**Calculated mean nearest-neighbour distance, minimum optical phonon frequency and band gap of crystals of space group Imm2**

We begin with a table of 9 crystals of space group Imm2, giving the mean nearest-neighbour distance, minimum optical phonon frequency and band gap of each as calculated with PBE in the program SIESTA 5.4.2.

| crystal | mean nearest-neighbour distance (Å) | min. optical phonon at Γ (cm⁻¹) | band gap (eV) |
|---|---|---|---|
| ScNbFe2Mo2 | 2.640 | 89.0 | 0.0 |
| Mg3TeSeS | 2.602 | 51.4 | 1.9 |
| NaNO2 | 1.595 | 128.2 | 2.4 |
| CdHg2Te2S | 2.747 | 20.1 | 0.0 |
| Sr2Ca2Bi2O | 2.819 | 48.2 | 0.9 |
| Sr2Ca2Sb2O | 2.793 | 62.5 | 1.0 |
| Al2GaSb2As | 2.574 | 65.5 | 0.5 |
| AlIn2N3 | 2.006 | 104.0 | 0.5 |
| Si5Sn | 2.415 | 93.8 | 0.4 |

Crystals with a higher minimum optical phonon frequency tend, on the whole, to have a smaller mean nearest-neighbour distance. Compare ScNbFe2Mo2 with Mg3TeSeS: ScNbFe2Mo2 has the higher minimum optical phonon frequency, 89.0 cm⁻¹ as against 51.4 cm⁻¹, and yet its mean nearest-neighbour distance (2.640 Å) is larger than that of Mg3TeSeS (2.602 Å). The minimum optical phonon frequency is highest for NaNO2 (128.2 cm⁻¹) and lowest for CdHg2Te2S (20.1 cm⁻¹).